Density of states near the Fermi level, density and formation energy of crystals of space group P4/mmm

The table lists the density of states near the Fermi level, density and formation energy of 13 crystals of space group P4/mmm, as calculated with PBEsol in GPAW.

| crystal | DOS within 0.2 eV of the Fermi level (states/eV per atom) | density (g/cm³) | formation energy (eV/atom) |
|---|---|---|---|
| TiCdSO2 | 0.134 | 5.16 | -1.728 |
| Na2AlTlCl6 | 0.077 | 2.73 | -1.225 |
| RuSnPb2O6 | 0.354 | 9.50 | -1.180 |
| Ti2TaNbC4 | 0.312 | 8.26 | -0.829 |
| Sc6InB2Sb | 0.303 | 4.49 | -0.593 |
| Ti2CoPt | 1.262 | 10.34 | -0.584 |
| Ti2CoMo | 0.974 | 7.42 | -0.261 |
| LiZn | 0.310 | 4.26 | -0.108 |
| Ti5Cu3 | 0.804 | 6.11 | -0.103 |
| MnFe6Ge | 1.068 | 8.65 | -0.038 |
| AlTlAs2 | 0.387 | 7.41 | 0.046 |
| PbSb | 0.610 | 9.03 | 0.098 |
| MnFe6Pd | 1.161 | 8.76 | 0.116 |

MnFe6Pd has the highest formation energy of the table, 0.116 eV/atom, and TiCdSO2 the lowest, -1.728 eV/atom. Crystals with a higher formation energy tend to have a higher density of states near the Fermi level as well. An exception is AlTlAs2: its formation energy is higher than that of Ti2CoPt (0.046 eV/atom against -0.584 eV/atom), yet its density of states near the Fermi level is lower (0.387 states/eV per atom against 1.262 states/eV per atom). For Sc6InB2Sb and Ti2CoPt, the formation energy is almost the same (-0.593 eV/atom, -0.584 eV/atom), whereas the density of states near the Fermi level is clearly different (0.303 states/eV per atom, 1.262 states/eV per atom).